### Calculated formation energy, volume per atom and c-axis product of resistivity and mean free path of crystals that contain ruthenium

The following table holds calculated formation energy, volume per atom and c-axis product of resistivity and mean free path for 13 crystals that contain ruthenium. The calculations used r2SCAN and were run in the unnamed code.

| crystal | structure | formation energy (eV/atom) | volume per atom (Å³) | c-axis product of resistivity and mean free path (×10⁻¹⁶ Ω m²) |
|---|---|---|---|---|
| CoRu2 | P-62m | 0.2013 | 12.4 | 6.02 |
| Ru4SiGe | P4/mmm | 0.0549 | 15.1 | 5.87 |
| NbRuMo2 | P4/mmm | 0.0429 | 15.6 | 6.48 |
| NiIrRu2 | P3m1 | 0.0404 | 13.1 | 6.62 |
| IrRu | P4/mmm | -0.0317 | 13.8 | 4.05 |
| NbCo2Ru | P4/mmm | -0.0429 | 12.7 | 6.72 |
| VIrRuGe | P4mm | -0.2419 | 13.7 | 8.33 |
| Nb2RuMo | P4/mmm | -0.2718 | 16.2 | 15.54 |
| TaNb2Ru3 | P4/mmm | -0.2875 | 15.8 | 8.37 |
| Al4CuRu | I422 | -0.3298 | 15.2 | 17.48 |
| TiPtRuSi2 | I-4m2 | -0.6758 | 15.1 | 9.14 |
| TiAl2Ru3 | P4/mmm | -0.7910 | 13.7 | 8.45 |
| ZrRu2Si2 | I4/mmm | -0.8417 | 15.5 | 9.90 |

With 17.48 ×10⁻¹⁶ Ω m², Al4CuRu has the largest c-axis product of resistivity and mean free path of all, while the c-axis product of resistivity and mean free path of IrRu, 4.05 ×10⁻¹⁶ Ω m², is the smallest in the table. Crystals with a higher formation energy tend to have a smaller c-axis product of resistivity and mean free path, though not without exception. Compare Nb2RuMo and TiAl2Ru3: the first has the higher formation energy, -0.2718 eV/atom against -0.7910 eV/atom, but its c-axis product of resistivity and mean free path is larger, 15.54 ×10⁻¹⁶ Ω m² against 8.45 ×10⁻¹⁶ Ω m². The comparison of CoRu2 with IrRu gives one more exception. The formation energy is higher for CoRu2 (0.2013 eV/atom) than for IrRu (-0.0317 eV/atom), whereas CoRu2's c-axis product of resistivity and mean free path of 6.02 ×10⁻¹⁶ Ω m² is larger than the 4.05 ×10⁻¹⁶ Ω m² found for IrRu.